The table lists the minimum direct gap and ionisation energy of 10 films that contain scandium, calculated at the PBE level with VASP 6.6.1.

\begin{tabular}{lrrrr}
\hline
crystal & crystal structure & film & minimum direct gap (eV) & ionisation energy (eV) \\
\hline
ScPO4(100) & I-4 & 11.4 Å & 2.74 & 6.581 \\
ScIn3O6(0001) & – & 10 Å, Sc at the surface & 1.93 & 6.448 \\
MgScGaO4(11-20) & R3m & 5.0 Å & 2.99 & 5.643 \\
ScB2N3(110) & C2/m & 7.6 Å & 2.23 & 4.931 \\
ScAlGaN3(010) & Imm2 & 8.8 Å & 1.92 & 4.495 \\
YScIn2N4(11-20) & – & 7 Å, Y at the surface & 1.16 & 4.134 \\
Sc2Al3GaN6(100) & C2/m & 9.1 Å & 0.83 & 3.841 \\
Sc2AlN3(001) & Immm & 9.2 Å & 0.94 & 3.323 \\
Y2ScAlN4(11-20) & R3m & 6.6 Å & 1.22 & 3.217 \\
RbScO2(11-20) & P6\_3/mmc & 4.9 Å & 1.79 & 3.000 \\
\hline
\end{tabular}

The ionisation energy ranges from 3.000 eV for RbScO2(11-20) to 6.581 eV for ScPO4(100). A higher ionisation energy is, for the most part, accompanied by a larger minimum direct gap. One departure from the trend concerns Sc2Al3GaN6(100) and RbScO2(11-20): the ionisation energy of Sc2Al3GaN6(100) is higher (3.841 eV versus 3.000 eV), yet its minimum direct gap (0.83 eV) is smaller than that of RbScO2(11-20) (1.79 eV).